Table of maximum atomic spin moment and density of states near the Fermi level for crystals of three elements

Listed here are 10 crystals of three elements with their maximum atomic spin moment and density of states near the Fermi level, all calculated with LDA using SIESTA. Before these calculations, the crystal structures were relaxed with rev-vdW-DF2.

```json
[
  {"crystal": "Re2Te3Se (P3m1)", "max. spin moment of an atom (μB)": 0.000, "DOS within 0.2 eV of the Fermi level (states/eV per atom)": 1.0},
  {"crystal": "ReSnSe4 (P2/m)", "max. spin moment of an atom (μB)": 0.026, "DOS within 0.2 eV of the Fermi level (states/eV per atom)": 0.8},
  {"crystal": "PtReSe4 (P3m1)", "max. spin moment of an atom (μB)": 0.711, "DOS within 0.2 eV of the Fermi level (states/eV per atom)": 0.6},
  {"crystal": "ReSnSe4 (P-3m1)", "max. spin moment of an atom (μB)": 0.812, "DOS within 0.2 eV of the Fermi level (states/eV per atom)": 0.5},
  {"crystal": "VPtSe4 (P-3m1)", "max. spin moment of an atom (μB)": 1.377, "DOS within 0.2 eV of the Fermi level (states/eV per atom)": 0.5},
  {"crystal": "Fe2TeSe (P4mm)", "max. spin moment of an atom (μB)": 1.707, "DOS within 0.2 eV of the Fermi level (states/eV per atom)": 0.9},
  {"crystal": "MnSnN2 (P3m1)", "max. spin moment of an atom (μB)": 2.115, "DOS within 0.2 eV of the Fermi level (states/eV per atom)": 0.5},
  {"crystal": "Fe2Ge2O5 (P-3m1)", "max. spin moment of an atom (μB)": 3.164, "DOS within 0.2 eV of the Fermi level (states/eV per atom)": 0.6},
  {"crystal": "MnGa2S4 (R3m)", "max. spin moment of an atom (μB)": 3.946, "DOS within 0.2 eV of the Fermi level (states/eV per atom)": 0.3},
  {"crystal": "MnPSe3 (R-3)", "max. spin moment of an atom (μB)": 4.201, "DOS within 0.2 eV of the Fermi level (states/eV per atom)": 0.4}
]
```

The values of maximum atomic spin moment span the interval between Re2Te3Se, with 0.000 μB, and MnPSe3, with 4.201 μB. Where the density of states near the Fermi level is higher, the maximum atomic spin moment is generally smaller. Fe2TeSe is an exception: its density of states near the Fermi level is higher than that of PtReSe4 (0.9 states/eV per atom against 0.6 states/eV per atom), yet its maximum atomic spin moment is larger (1.707 μB against 0.711 μB). Averaged over the 4 crystals that contain rhenium, the maximum atomic spin moment is 0.387 μB. For the others the mean is 2.752 μB.